**Computed surface energy, ionisation energy, mean nearest-neighbour distance and electron affinity of selected films with (110) faces**

Using SIESTA with PBE, the surface energy, ionisation energy, mean nearest-neighbour distance and electron affinity of 15 films with (110) faces were calculated, and they are listed in the following table.

| crystal | crystal structure | film | surface energy (J/m²) | ionisation energy (eV) | mean nearest-neighbour distance (Å) | electron affinity (eV) |
|---|---|---|---|---|---|---|
| InP(110) | zinc blende | 6.3 Å | 0.65 | 5.1 | 2.580 | 4.32 |
| TiC(110) | zinc blende | 11.6 Å | 1.99 | 3.1 | 2.013 | 2.98 |
| AlP(110) | zinc blende | 9.7 Å | 0.94 | 5.6 | 2.370 | 4.55 |
| ScInN2(110) | P4/mmm | 4.6 Å | 0.93 | 3.8 | 2.207 | 3.72 |
| In2Si2O7(110) | C2/m | 5.2 Å | 0.97 | 7.2 | 1.752 | 5.46 |
| AlN(110) | rock salt | 7.2 Å | 3.36 | 4.4 | 1.974 | 3.72 |
| Na2Se(110) | antifluorite | 9.7 Å | 0.36 | 4.4 | 2.900 | 2.24 |
| TiSnSe4(110) | Imma | 10.6 Å | 0.24 | 5.7 | 2.559 | 5.28 |
| GaSb(110) | zinc blende | 4.4 Å | 0.39 | 4.7 | 2.664 | 3.70 |
| Na2S(110) | antifluorite | 9.3 Å | 0.43 | 4.2 | 2.787 | 1.87 |
| BN(110) | zinc blende | 9.0 Å | 3.07 | 6.7 | 1.534 | 4.38 |
| SrCaPBr(110) | P4/mmm | 9.2 Å | 0.35 | 2.8 | 2.961 | 2.07 |
| HfSiO4(110) | F-43m | 11.7 Å | 1.55 | 5.3 | 1.689 | 4.32 |
| ZnS(110) | zinc blende | 3.9 Å | 0.39 | 6.3 | 2.294 | 3.10 |
| InSb(110) | zinc blende | 4.7 Å | 0.32 | 4.7 | 2.845 | 3.57 |

The electron affinity ranges from 1.87 eV for Na2S(110) to 5.46 eV for In2Si2O7(110). The ionisation energy and the electron affinity tend to rise together: a higher ionisation energy usually goes with a larger electron affinity. An exception is ZnS(110), whose ionisation energy of 6.3 eV is higher than that of InP(110) (5.1 eV), while its electron affinity, 3.10 eV, is smaller than that of InP(110), 4.32 eV.